This table gives the maximum zone-centre phonon frequency without LO shift, mean nearest-neighbour distance, density of states near the Fermi level and Fermi velocity for 9 crystals that contain copper. The values come from calculations with LDA, done in SIESTA.

| crystal | structure | max. phonon at Γ, no LO shift (cm⁻¹) | mean nearest-neighbour distance (Å) | DOS within 0.2 eV of the Fermi level (states/eV per atom) | mean Fermi velocity (×10⁵ m/s) |
|---|---|---|---|---|---|
| CuAg | Pmmn | 234.66 | 2.61 | 0.28 | 10.0 |
| Al2CuAu | P2/m | 378.81 | 2.60 | 0.30 | 9.1 |
| LiAl2Cu | Heusler | 445.96 | 2.57 | 0.21 | 8.9 |
| CuSe | P4_2/mmc | 274.54 | 2.38 | 0.33 | 7.7 |
| CaCuO2 | P4/mmm | 640.93 | 2.03 | 0.17 | 6.7 |
| AlCuPt2 | P4/mmm | 272.87 | 2.62 | 0.18 | 6.1 |
| TaCuIr2 | P4/mmm | 225.79 | 2.66 | 0.18 | 5.9 |
| NiCu3 | Cu3Au type | 294.27 | 2.46 | 0.52 | 4.5 |
| Sc2CuAg | P4mm | 237.32 | 2.73 | 1.23 | 1.7 |

Of all crystals in the table, CaCuO2 has the highest maximum zone-centre phonon frequency without LO shift, at 640.93 cm⁻¹. The lowest maximum zone-centre phonon frequency without LO shift belongs to TaCuIr2, at 225.79 cm⁻¹. As a tendency, the mean nearest-neighbour distance is smaller in crystals whose maximum zone-centre phonon frequency without LO shift is higher. This does not hold for every pair. Compare Al2CuAu with CuSe. The maximum zone-centre phonon frequency without LO shift is higher for Al2CuAu (378.81 cm⁻¹) than for CuSe (274.54 cm⁻¹). Still, the mean nearest-neighbour distance of Al2CuAu is larger, at 2.60 Å against 2.38 Å.